Listed here are 9 crystals of space group P2 that contain oxygen with their band gap, density, lattice parameter a and lattice parameter b. I obtained every value from PBE calculations run in CP2K.

<table>
<tr><th>crystal</th><th>band gap (eV)</th><th>density (g/cm³)</th><th>a (Å)</th><th>b (Å)</th></tr>
<tr><td>TaAl2PO8</td><td>3.433</td><td>5.89</td><td>4.39</td><td>5.3162</td></tr>
<tr><td>TiSiO4</td><td>3.833</td><td>2.39</td><td>5.85</td><td>5.3535</td></tr>
<tr><td>WSiGeO6</td><td>3.302</td><td>3.76</td><td>5.47</td><td>5.4579</td></tr>
<tr><td>AlCuW2O8</td><td>0.738</td><td>7.61</td><td>4.59</td><td>5.6404</td></tr>
<tr><td>YScTaNbO8</td><td>3.621</td><td>5.98</td><td>5.01</td><td>5.7058</td></tr>
<tr><td>GaCuW2O8</td><td>0.493</td><td>7.87</td><td>4.66</td><td>5.7199</td></tr>
<tr><td>TiSn3O8</td><td>1.835</td><td>6.09</td><td>4.78</td><td>5.8128</td></tr>
<tr><td>ScCuW2O8</td><td>0.870</td><td>7.16</td><td>4.81</td><td>5.8160</td></tr>
<tr><td>InCuW2O8</td><td>0.505</td><td>7.73</td><td>4.87</td><td>5.9065</td></tr>
</table>

Of all entries, TiSiO4 shows the largest band gap (3.833 eV) and GaCuW2O8 the smallest (0.493 eV). Where the band gap is larger, the density tends to be lower. The tendency does not hold for YScTaNbO8 and WSiGeO6. Although YScTaNbO8 has the larger band gap, 3.621 eV compared with 3.302 eV, its density of 5.98 g/cm³ is higher than the 3.76 g/cm³ of WSiGeO6. In the series AlCuW2O8 0.738 eV, GaCuW2O8 0.493 eV, InCuW2O8 0.505 eV, the band gap goes up at some steps and down at others.

I expect the volumes from PBE to be slightly too large and the densities therefore slightly too low.